Listed here are 17 crystals of three elements with their bulk modulus, elastic constant C11 and mean nearest-neighbour distance. All values were calculated with PBE in the unnamed code.

```
crystal,structure,bulk modulus (GPa),C11 (GPa),mean nearest-neighbour distance (Å)
WMoN2,P6_3/mmc,366.75,609,2.177
Ru6WMo,P-6m2,304.38,516,2.696
ScAl3O6,R3,206.48,392,1.900
ScGaO3,R32,184.16,316,2.012
Y2Sc3N5,I4/mmm,173.91,356,2.254
MnRh2Sn,Heusler,171.90,180,2.724
AlNiCu2,F-43m,149.23,152,2.504
Ni2CuSb,Heusler,148.75,152,2.597
AgSbO3,Fd-3m,123.23,194,2.122
AuRhSn2,P-3m1,103.03,133,2.737
GeSn4C3,P-43m,90.05,143,2.303
GaAlAs2,R3m,64.14,125,2.482
Hg3TeS2,I-4m2,43.57,69,2.658
LiY6Al,P-6m2,39.79,68,3.326
Cs2RbF3,I4/mmm,21.38,35,2.917
K3Na2Br5,I4/mmm,14.89,25,3.162
RbKBr2,P4/mmm,14.73,36,3.550
```

Of all entries, WMoN2 has the highest elastic constant C11 (609 GPa) and K3Na2Br5 the lowest (25 GPa). Where the bulk modulus is higher, the elastic constant C11 is in most cases higher too. For AlNiCu2 and AgSbO3, the tendency is reversed. Although AlNiCu2 has the higher bulk modulus (149.23 GPa against 123.23 GPa), its elastic constant C11 of 152 GPa is lower than that of AgSbO3, 194 GPa. Taking only the 3 crystals that contain scandium, the mean elastic constant C11 comes to 355 GPa. The remaining crystals give 174 GPa.